### Crystals of space group P2_1/m and their density, formation energy and mean nearest-neighbour distance

We calculated the density, formation energy and mean nearest-neighbour distance of 11 crystals of space group P2_1/m with PBE, using Quantum ESPRESSO, and the results are collected in the table. The mean atomic mass comes straight from the formula and is not an outcome of the calculations.

| crystal | density (g/cm³) | formation energy (eV/atom) | mean nearest-neighbour distance (Å) | mean atomic mass (u) |
|---|---|---|---|---|
| Pt2SiGe | 12.7 | -0.569 | 2.46 | 122.72 |
| Sn3S2 | 5.2 | -0.193 | 2.70 | 84.05 |
| Pd2SiGe | 8.2 | -0.489 | 2.48 | 78.39 |
| MoSiGe | 7.2 | -0.307 | 2.55 | 65.55 |
| HfTiB2 | 8.6 | -0.743 | 2.14 | 61.99 |
| Ni2SiGe | 7.0 | -0.387 | 2.32 | 54.53 |
| ZrTiS4 | 3.8 | -1.342 | 2.49 | 44.56 |
| MgSnO2 | 4.3 | -1.798 | 2.06 | 43.75 |
| Si2GeP4 | 2.7 | 0.130 | 2.27 | 36.10 |
| SrSO3 | 3.8 | -2.154 | 1.77 | 33.54 |
| MgGeO2 | 3.8 | -1.728 | 1.94 | 32.23 |

The density and the mean atomic mass tend to move together. A higher density usually comes with a higher mean atomic mass, but not in every case. HfTiB2 does not fit this tendency: its density is higher than that of Sn3S2 (8.6 g/cm³ against 5.2 g/cm³), yet its mean atomic mass is lower (61.99 u against 84.05 u). That Sn3S2 is less dense than HfTiB2 despite its heavier atoms follows from the room they take up. The volume per atom is 27.09 Å³ for Sn3S2 and 11.92 Å³ for HfTiB2, and since density is mean atomic mass divided by volume per atom, this accounts for the difference. Consider the series Ni2SiGe 7.0 g/cm³, Pd2SiGe 8.2 g/cm³, Pt2SiGe 12.7 g/cm³. Only one element changes, moving down its group, and each step brings a larger value of the density. The density spans from 2.7 g/cm³ for Si2GeP4 up to 12.7 g/cm³ for Pt2SiGe.